### Table of density and maximum zone-centre phonon frequency without LO shift for crystals of space group C2

The density and maximum zone-centre phonon frequency without LO shift given below were computed for 9 crystals of space group C2 at the MACE-MPA-0 level, with MACE 0.3.16 used for all runs.

```
crystal    density (g/cm³)  max. phonon at Γ, no LO shift (cm⁻¹)
Au10SnBi             16.27                                   118
Ga3In2As5             5.18                                   240
Al8Cu3Rh              4.68                                   335
AlGa2As2P             4.26                                   390
KLiTaNbO6             4.73                                   748
Hf3Si3N8              7.35                                   856
TiCdSi2O7             4.20                                   977
Li4SiCO6              2.13                                  1352
LaB3O6                3.61                                  1380
```

Of all entries, Au10SnBi has the highest density, at 16.27 g/cm³, while Li4SiCO6 has the lowest density, at 2.13 g/cm³. Density and maximum zone-centre phonon frequency without LO shift run roughly against each other: the crystals with a higher density mostly have a lower maximum zone-centre phonon frequency without LO shift. A counterexample is given by Hf3Si3N8 and Al8Cu3Rh. Although Hf3Si3N8 has the higher density (7.35 g/cm³ against 4.68 g/cm³), a higher maximum zone-centre phonon frequency without LO shift is obtained for it (856 cm⁻¹ against 335 cm⁻¹). AlGa2As2P and TiCdSi2O7 have almost the same density (4.26 g/cm³ and 4.20 g/cm³), but clearly differ in maximum zone-centre phonon frequency without LO shift (390 cm⁻¹ and 977 cm⁻¹). Averaged over the 4 crystals that contain oxygen, the density comes to 3.67 g/cm³, while the other crystals give a mean of 7.55 g/cm³.